For 6 crystals of two elements, the table gives maximum atomic spin moment and formation energy as calculated with r2SCAN in VASP. Only the formula is needed for the mean atomic mass, so this column is not a calculated result.

```
crystal   structure  max. spin moment of an atom (μB)  formation energy (eV/atom)  mean atomic mass (u)
NiPd          P-3m1                               0.9                      0.0884                    83
NiO            R-3m                               1.6                     −1.2039                    37
FeAu7         Fm-3m                               3.3                      0.0928                   179
Cr5Te8         C2/m                               3.4                     −0.4471                    99
Mn3Pb    Cu3Au type                               3.9                      0.1717                    93
Fe2O3          R-3c                               4.2                     −1.5445                    32
```

As a rule, a higher mean atomic mass goes with a higher formation energy in this table. Against the trend, the formation energy of FeAu7 (0.0928 eV/atom) is lower than that of Mn3Pb (0.1717 eV/atom), even though the mean atomic mass of FeAu7 is higher, 179 u against 93 u. Mn3Pb shows the highest formation energy here (0.1717 eV/atom), Fe2O3 the lowest (−1.5445 eV/atom).